For 11 crystals of two elements we computed the electron–phonon coupling constant and minimum optical phonon frequency with PBEsol in the unnamed plane-wave code, and the results are collected in the table.

```
crystal,electron–phonon coupling λ,min. optical phonon at Γ (cm⁻¹)
TaMo2 (CdI2 type),0.25,166.88
Lu4O (Pm-3m),0.66,110.45
Al5Ag (C2/m),0.49,94.04
IrMo (Pmma),0.47,111.07
LiAl (Fd-3m),0.28,271.99
Ni2W (Cmcm),0.18,129.57
In3Au2 (P-3m1),0.77,44.72
Al5Ru (I4/mcm),0.47,134.46
ScP (P6_3/mmc),0.14,112.22
V2W (cubic Laves),0.31,150.69
Ta7Ir (Pm-3),0.74,101.93
```

Most crystals with a larger electron–phonon coupling constant show a lower minimum optical phonon frequency, but this holds as a tendency rather than a rule. Compare LiAl with ScP. Although LiAl has a larger electron–phonon coupling constant (0.28 versus 0.14), its minimum optical phonon frequency is higher (271.99 cm⁻¹ versus 112.22 cm⁻¹). Among these crystals, ScP has the smallest electron–phonon coupling constant, 0.14, while In3Au2 has the largest electron–phonon coupling constant, 0.77.